**Screening of films with (110) faces: electron affinity and band gap**

The 10 films with (110) faces considered here were each calculated with r2SCAN+D4, using VASP, and their electron affinity and band gap are collected in the table. The geometries were taken from an earlier relaxation with PBEsol.

| crystal | crystal structure | film | electron affinity (eV) | band gap (eV) |
|---|---|---|---|---|
| RbI(110) | CsCl type | 18.5 Å | 1.19 | 3.99 |
| LiTeH(110) | Pmc2_1 | 7.4 Å | 2.23 | 3.11 |
| SiC(110) | zinc blende | 6.2 Å, H-capped | 2.52 | 2.85 |
| SrTe(110) | rock salt | 18.7 Å | 2.54 | 1.77 |
| CdTe(110) | zinc blende | 13.9 Å | 3.75 | 1.73 |
| In2AsP(110) | – | 9 Å, P at the surface | 4.09 | 1.24 |
| InAs(110) | – | 9 Å, As at the surface | 3.95 | 1.19 |
| In2SbAs(110) | – | 9 Å, Sb at the surface | 3.74 | 0.92 |
| HgTe(110) | zinc blende | 13.8 Å | 4.47 | 0.52 |
| In2AsN(110) | – | 9 Å, N at the surface | 4.77 | 0.16 |

- Crystals with a larger electron affinity tend to have a smaller band gap, although the trend is not without exceptions.
- An exception is In2AsP(110). Its electron affinity (4.09 eV) is larger than that of In2SbAs(110) (3.74 eV), yet its band gap, 1.24 eV, is larger than the 0.92 eV of In2SbAs(110).
- Averaged over the 4 crystals that contain indium, the electron affinity is 4.14 eV. The remaining crystals average 2.78 eV.
- Of all entries, In2AsN(110) has the largest electron affinity and RbI(110) the smallest electron affinity, at 4.77 eV and 1.19 eV respectively.